Calculated volume per atom, elastic constant C11, elastic constant C44 and elastic constant C13 for crystals of space group P3m1

The table below lists the volume per atom, elastic constant C11, elastic constant C44 and elastic constant C13 of 11 crystals of space group P3m1, calculated with PET-OMat-S in UPET 0.3.1.

```
crystal       volume per atom (Å³)  C11 (GPa)  C44 (GPa)  C13 (GPa)
AlGa2InSb4                  31.729         74       20.3       20.4
Al4As3P                     22.838        129       35.0       31.3
MgZn2SeS2                   22.312         99       19.8       34.8
ZnCdHgS3                    24.351         84       18.0       37.5
La2MgAu2Sn                  26.761         87       23.1       40.1
Co3Ni5Si2Ge2                11.266        312       48.4      103.5
CoNi2Cu2Pt                  12.186        330       59.8      109.2
WSiN2                       10.558        552      135.2      116.7
ZrAl2W3C2                   14.280        285      119.4      140.1
RuWN2                       11.539        291       26.7      216.4
TiTaNb4N6                   10.834        354      157.0      231.9
```

The volume per atom ranges from 10.558 Å³ for WSiN2 to 31.729 Å³ for AlGa2InSb4. A larger volume per atom mostly goes with a lower elastic constant C11 in this table. An exception: Al4As3P has a larger volume per atom than MgZn2SeS2 (22.838 Å³ and 22.312 Å³), but the elastic constant C11 of Al4As3P, 129 GPa, is higher than that of MgZn2SeS2, 99 GPa. Split the table into the 3 crystals that contain nitrogen and the rest. The mean volume per atom is 10.977 Å³ for the first group and 20.715 Å³ for the second.